**Band gap, electron affinity and ionisation energy in a set of single layers**

Using LDA in Quantum ESPRESSO 7.5, the band gap, electron affinity and ionisation energy were calculated for 10 single layers, and these values make up the table below. Before these calculations, the structures of the crystals had been relaxed with a different method, r2SCAN.

```
crystal  band gap (eV)  electron affinity (eV)  ionisation energy (eV)
TiS3               0.2                     5.4                    5.54
SbBrO              1.7                     5.3                    7.03
ZrNCl              1.9                     5.0                    6.93
YTe2I2             1.1                     4.7                    5.79
B2SbN              0.2                     4.6                    4.73
HfTe2I2            1.1                     4.4                    5.51
GeP                1.5                     4.3                    5.85
NbS2I2             1.4                     4.3                    5.72
AlGaTe2            1.3                     3.9                    5.18
AlTe               1.4                     3.6                    5.03
```

Crystals with a larger band gap tend to have a higher ionisation energy as well, although this is a general tendency and not a strict rule. An example that breaks the trend is AlTe, whose band gap of 1.4 eV is larger than the 0.2 eV of TiS3, but whose ionisation energy of 5.03 eV is lower than the 5.54 eV of TiS3.